Calculations with r2SCAN in VASP supplied the volume per atom and density for the 13 crystals of space group Cm listed here. The mean atomic mass in the table is not a result of the calculations. It follows directly from the chemical formula.

| crystal | mean atomic mass (u) | volume per atom (Å³) | density (g/cm³) |
|---|---|---|---|
| TaNb3N4 | 64.46 | 10.858 | 9.86 |
| Y2AlBN4 | 33.95 | 13.207 | 4.27 |
| Zr2HfTiO8 | 44.73 | 13.512 | 5.50 |
| Al3Ga5As8 | 64.31 | 22.799 | 4.68 |
| Si3Sn2 | 64.33 | 25.404 | 4.21 |
| SiGe3Sn4 | 90.10 | 28.461 | 5.26 |
| HgCdSe2 | 117.74 | 29.324 | 6.67 |
| GeSnSb2Te2Se3 | 103.00 | 29.865 | 5.73 |
| ZnPb3Se2S2 | 113.63 | 31.735 | 5.95 |
| Hg7Te5S2 | 150.45 | 32.594 | 7.66 |
| Mg5CdTe6 | 83.29 | 33.987 | 4.07 |
| Hg4Te3Se | 158.02 | 34.116 | 7.69 |
| HgCdTe2 | 142.05 | 35.449 | 6.65 |

The density ranges from 4.07 g/cm³ for Mg5CdTe6 to 9.86 g/cm³ for TaNb3N4. There is a general tendency for the density to be higher where the mean atomic mass is higher. One departure from the rule concerns ZnPb3Se2S2 and TaNb3N4. Although ZnPb3Se2S2 has the higher mean atomic mass (113.63 u, compared with 64.46 u), its density of 5.95 g/cm³ is lower than the 9.86 g/cm³ of TaNb3N4. It may seem surprising that ZnPb3Se2S2 is less dense than TaNb3N4 despite having heavier atoms. The explanation lies in how much space those atoms occupy: 31.735 Å³ per atom for ZnPb3Se2S2, against 10.858 Å³ for TaNb3N4. A mean density of 7.17 g/cm³ is found for the 4 entries that contain mercury, compared with 5.50 g/cm³ for the rest. Similar mean atomic masses of 64.46 u and 64.33 u conceal a clear difference in density between TaNb3N4 and Si3Sn2: 9.86 g/cm³ compared with 4.21 g/cm³.